# Young's modulus, mean nearest-neighbour distance and bulk modulus of crystals that contain hafnium

Calculated values of Young's modulus, mean nearest-neighbour distance and bulk modulus for 15 crystals that contain hafnium follow. All runs used SevenNet-0 in SevenNet 0.13.0.

| crystal | structure | Young's modulus (GPa) | mean nearest-neighbour distance (Å) | bulk modulus (GPa) |
|---|---|---|---|---|
| Hf2SiGeO8 | C2/m | 292.10 | 1.88 | 226.5 |
| HfTiTaNbB8 | Pmmm | 268.74 | 1.99 | 272.2 |
| Lu2Hf2O7 | Fd-3m | 241.24 | 2.12 | 180.6 |
| MgHfB4 | Pmmm | 233.61 | 2.02 | 184.0 |
| BaNaHfNbO6 | F-43m | 208.75 | 2.21 | 168.1 |
| BaSrHfTiO6 | Pmm2 | 203.50 | 2.13 | 135.4 |
| HfTi2MoO8 | C2/m | 202.10 | 2.00 | 191.3 |
| ZrHfC2O8 | I-4m2 | 199.13 | 1.54 | 189.1 |
| HfTa2Si6 | C222 | 162.98 | 2.59 | 157.2 |
| Hf5Al2C3 | R-3m | 162.41 | 2.42 | 147.1 |
| Hf4Ni4Si3Pb | P-43m | 114.93 | 2.52 | 156.6 |
| ZrHfS3O | Amm2 | 106.70 | 2.32 | 96.4 |
| Zr2HfNbO8 | Cm | 79.44 | 2.06 | 151.6 |
| Zr2HfNbO8 | C222 | 68.59 | 2.07 | 154.5 |
| Zr3Hf2NbZn6 | Cmm2 | 35.75 | 2.76 | 72.2 |

As a rule, a higher bulk modulus goes with a smaller mean nearest-neighbour distance in this table. Compare HfTa2Si6 and BaSrHfTiO6: the bulk modulus is 157.2 GPa against 135.4 GPa, the mean nearest-neighbour distance 2.59 Å against 2.13 Å, so HfTa2Si6 combines a higher bulk modulus with a mean nearest-neighbour distance that is larger. Zr3Hf2NbZn6 has the largest mean nearest-neighbour distance in the table (2.76 Å), and ZrHfC2O8 has the smallest (1.54 Å).